## Ionisation energy, surface energy and electron affinity computed for a set of films that contain sulfur

This table holds the ionisation energy, surface energy and electron affinity for 10 films that contain sulfur. None of it is measured: the numbers were computed with PBE, using Quantum ESPRESSO 7.5.

| crystal | crystal structure | film | ionisation energy (eV) | surface energy (J/m²) | electron affinity (eV) |
|---|---|---|---|---|---|
| MgHgS2(11-20) | R3m | 4.1 Å | 6.132 | 0.228 | 3.65 |
| Sn5Se3S2(11-20) | R-3m | 8.4 Å | 4.628 | 0.157 | 3.72 |
| SbAsTe2S(010) | C2/m | 6.1 Å | 4.745 | 0.283 | 4.63 |
| Pb3SeS2(100) | C2/m | 6.4 Å | 4.402 | 0.462 | 4.32 |
| BaCSNCl(010) | P2_1/m | 9.3 Å | 5.777 | 0.224 | 1.74 |
| BiSbTe2S(010) | C2/m | 8.4 Å | 4.970 | 0.194 | 4.06 |
| Zn2CdS3(100) | I-4m2 | 3.9 Å | 5.955 | 0.296 | 3.60 |
| Al2SeS(100) | Pmn2_1 | 3.7 Å | 5.619 | 0.435 | 3.41 |
| Ge2TeS(010) | Cm | 6.1 Å | 5.033 | 0.286 | 4.21 |
| Zn3Cd2TeS4(11-20) | R3m | 4.1 Å | 5.961 | 0.137 | 3.47 |

The largest electron affinity belongs to SbAsTe2S(010), with 4.63 eV, and the smallest electron affinity to BaCSNCl(010), with 1.74 eV. There is a rough trend in the table: a larger electron affinity mostly comes with a lower ionisation energy.

An exception to watch for is MgHgS2(11-20). Its electron affinity of 3.65 eV is above the 1.74 eV of BaCSNCl(010), and still its ionisation energy (6.132 eV) is higher than that of BaCSNCl(010) (5.777 eV). Zn2CdS3(100) and Al2SeS(100) likewise do not follow the tendency. Although Zn2CdS3(100) has the larger electron affinity of the two (3.60 eV versus 3.41 eV), Zn2CdS3(100) has a higher ionisation energy, with 5.955 eV versus 5.619 eV for Al2SeS(100).